This table holds calculated values of defect formation energy and maximum shift of a host atom for 7 hydrogen interstitials in crystals that contain hydrogen. The calculations used PBEsol and were run in VASP.

```
crystal  crystal structure                            defect  defect formation energy (eV)  max. shift of a host atom (Å)
Mg2AsH              P4/mmm  H interstitial, cell of 33 atoms                           1.4                          0.993
CuH               wurtzite  H interstitial, cell of 49 atoms                           1.2                          0.376
TiH              rock salt  H interstitial, cell of 55 atoms                          -0.5                          0.140
LuH2              fluorite  H interstitial, cell of 25 atoms                          -0.3                          0.047
KH               rock salt  H interstitial, cell of 33 atoms                           1.7                          1.134
CrHO2                   Cm  H interstitial, cell of 33 atoms                           1.9                          0.516
ZrTiH2                Pmmm  H interstitial, cell of 33 atoms                          -0.8                          0.051
```

Of all entries, the H interstitial in KH has the largest maximum shift of a host atom, 1.134 Å, and the H interstitial in LuH2 the smallest, 0.047 Å. In most pairs of crystals, the one with the larger maximum shift of a host atom also has the higher defect formation energy. The H interstitial in Mg2AsH and the H interstitial in CrHO2 go against this tendency. The H interstitial in Mg2AsH has the larger maximum shift of a host atom (0.993 Å against 0.516 Å), yet its defect formation energy, 1.4 eV, is lower than that of the H interstitial in CrHO2, 1.9 eV. Defect energies are given for neutral defects, with atoms exchanged with the pure elements.